Mean nearest-neighbour distance, work function and surface energy calculated for films that contain silicon

I calculated the mean nearest-neighbour distance, work function and surface energy of 8 films that contain silicon with LDA, using GPAW 26.7.0, and collected the results in the following table.

\begin{tabular}{lrrrrr}
\hline
crystal & crystal structure & film & mean nearest-neighbour distance (Å) & work function (eV) & surface energy (J/m²) \\
\hline
CoSi2(111) & fluorite & 9.2 Å & 2.28 & 5.34 & 1.84 \\
Co2SiGe(001) & P2\_1 & 4.5 Å & 2.24 & 4.89 & 2.30 \\
W3Si4Ge2(100) & C2/m & 17.8 Å & 2.54 & 4.88 & 2.58 \\
NbNiSi(110) & half-Heusler & 5.9 Å & 2.35 & 4.78 & 2.24 \\
HfTaSi4(100) & Pmma & 5.4 Å & 2.49 & 4.74 & 1.75 \\
MoSi2(001) & I4/mmm & 7.8 Å & 2.51 & 4.59 & 2.62 \\
NbSi2(001) & I4/mmm & 4.1 Å & 2.47 & 4.48 & 2.16 \\
HfTiSi3Ge(100) & C2 & 4.3 Å & 2.48 & 4.31 & 1.77 \\
\hline
\end{tabular}

MoSi2(001) came out with the highest surface energy, 2.62 J/m², and HfTaSi4(100) with the lowest surface energy, 1.75 J/m². No clear relation between mean nearest-neighbour distance and surface energy could be seen in this table.